## Calculated lattice parameter a and formation energy of crystals of space group P3m1 that contain arsenic

The table below gives lattice parameter a and formation energy for 13 crystals of space group P3m1 that contain arsenic, calculated with vdW-DF-cx using SIESTA 5.4.2.

| crystal | a (Å) | formation energy (eV/atom) |
|---|---|---|
| Al3AsPN | 3.689 | −0.573 |
| AlGaAsN | 3.610 | −0.350 |
| Al3SbAs2 | 4.164 | −0.345 |
| Al2GaSbAs2 | 4.172 | −0.303 |
| Al2InSbAs2 | 4.265 | −0.275 |
| BiAsS2 | 3.936 | −0.264 |
| Ga2In2As3P | 4.152 | −0.237 |
| BiAsSe2 | 4.063 | −0.218 |
| Ga2In2SbAs3 | 4.265 | −0.151 |
| In3SbAs2 | 4.451 | −0.140 |
| Ga2In2BiAs3 | 4.286 | −0.097 |
| BiAsTe2 | 4.276 | −0.090 |
| BiAsTe | 4.247 | −0.048 |

Across the table, a higher formation energy tends to go with a larger lattice parameter a. BiAsS2 and Al3SbAs2 are an example where the tendency fails: the formation energy of BiAsS2 is higher (−0.264 eV/atom against −0.345 eV/atom), and still its lattice parameter a, 3.936 Å, is smaller than the 4.164 Å found for Al3SbAs2. Of the crystals listed, BiAsTe has the highest formation energy (−0.048 eV/atom) and Al3AsPN the lowest (−0.573 eV/atom).